**Computed band gap and mean nearest-neighbour distance for a set of crystals of space group Cm**

Using TPSS calculations run in VASP, the band gap and mean nearest-neighbour distance were determined for 9 crystals of space group Cm. The results are shown below.

| crystal | band gap (eV) | mean nearest-neighbour distance (Å) |
|---|---|---|
| ScAl3O6 | 4.27 | 1.8180 |
| Ge3C5 | 0.76 | 1.7887 |
| AlGaIn4Sb6 | 0.00 | 2.7758 |
| Ta2Nb4AsP5 | 0.00 | 2.5393 |
| Si4GeSn2C | 0.00 | 2.2135 |
| Y2SiGeO7 | 4.71 | 1.7903 |
| Zr3Hf3CN5 | 0.00 | 2.2740 |
| AlIn5As4P2 | 0.22 | 2.5608 |
| AlIn2As2P | 0.69 | 2.4764 |

On the whole, the mean nearest-neighbour distance runs against the band gap, with crystals of larger band gap mostly showing a smaller mean nearest-neighbour distance. Comparing AlIn5As4P2 with Si4GeSn2C shows a departure from the tendency: AlIn5As4P2 has the larger band gap (0.22 eV versus 0.00 eV) but the larger mean nearest-neighbour distance (2.5608 Å versus 2.2135 Å).